Calculated data: electron affinity, band gap and mean nearest-neighbour distance of 11 films that contain cadmium. Method: LDA. Program: unnamed code.

\begin{tabular}{lrrrrr}
\hline
crystal & crystal structure & film & electron affinity (eV) & band gap (eV) & mean nearest-neighbour distance (Å) \\
\hline
CdO(10-10) & wurtzite & 6.2 Å & 5.63 & 0.586 & 2.078 \\
MgCd3O4(10-10) & – & 12 Å, Mg at the surface & 4.92 & 0.551 & 2.040 \\
ScInCdO4(11-20) & R3m & 6.8 Å & 4.27 & 1.647 & 2.048 \\
ZnCd2Te2Se(010) & Imm2 & 8.7 Å & 4.25 & 1.083 & 2.584 \\
ZnCdSe2(11-20) & P3m1 & 6.1 Å & 4.14 & 1.882 & 2.419 \\
CdPbTe2(11-20) & R-3m & 4.4 Å & 4.11 & 0.936 & 2.803 \\
Mg2CdHg2Te3S2(010) & Cm & 6.5 Å & 4.11 & 1.585 & 2.557 \\
Mg2ZnCdO4(11-20) & P3m1 & 4.9 Å & 4.09 & 1.843 & 1.915 \\
MgCdS2(11-20) & P3m1 & 8.1 Å & 4.07 & 2.447 & 2.394 \\
ZnCdTeSe(11-20) & R3m & 6.3 Å & 4.04 & 1.521 & 2.490 \\
Be2Cd2HgTe5(11-20) & R3m & 4.3 Å & 3.52 & 2.085 & 2.517 \\
\hline
\end{tabular}

A larger band gap mostly goes with a smaller electron affinity in this table. ZnCdSe2(11-20) goes against this: its band gap is larger than that of ZnCdTeSe(11-20) (1.882 eV against 1.521 eV), yet its electron affinity is larger (4.14 eV against 4.04 eV). The mean electron affinity is 4.73 eV over the 4 crystals that contain oxygen. Over the others it is 4.03 eV. The electron affinity of CdO(10-10) is 5.63 eV, the largest here. The electron affinity of Be2Cd2HgTe5(11-20) is 3.52 eV, the smallest here.